Calculations with PBE in SIESTA 5.4.2 supplied the mean nearest-neighbour distance, band gap, effective electron mass and density shown for the 17 crystals of space group Cm that contain oxygen in this table.

```
crystal      mean nearest-neighbour distance (Å)  band gap (eV)  electron mass (mₑ)  density (g/cm³)
In2GeSnO7                                   1.94          1.218                0.20              5.5
MgZnSn2O6                                   2.03          1.320                0.23              5.5
MgZnGe2O6                                   1.84          1.694                0.29              4.8
Al2Ga2SiO8                                  1.82          3.043                0.35              4.3
Bi2Sb2PClO4                                 2.36          0.798                0.36              6.9
LaLu5Al2O12                                 2.00          3.855                0.39              7.9
Li3AlGaInO6                                 2.03          3.033                0.41              4.6
ScAl2GaSiO8                                 1.85          3.675                0.44              4.0
Y2SiGeO7                                    1.81          4.259                0.49              4.2
Cs2NaLiH4O4                                 1.49          2.719                0.50              2.9
TaAl2SbO8                                   1.88          2.095                0.55              5.4
Na2LiC3N3O3                                 1.51          4.555                0.65              1.8
Na2BrClO6                                   1.79          3.363                0.92              2.6
Rb2BrClO6                                   1.91          3.624                0.92              3.4
K2BrClO6                                    1.87          3.557                0.98              2.8
Cs2BrClO6                                   1.95          3.707                1.05              3.9
NbVO5                                       1.78          1.661                1.41              3.9
```

Crystals with a higher density tend to have a larger mean nearest-neighbour distance as well, though the trend is not strict. Among the crystals that break the pattern are MgZnGe2O6 and Cs2BrClO6, where a higher density for MgZnGe2O6 (4.8 g/cm³ against 3.9 g/cm³) goes with a smaller mean nearest-neighbour distance (1.84 Å against 1.95 Å). The mean nearest-neighbour distance ranges from 1.49 Å for Cs2NaLiH4O4 to 2.36 Å for Bi2Sb2PClO4. With PBE, calculated band gaps tend to fall below the measured values.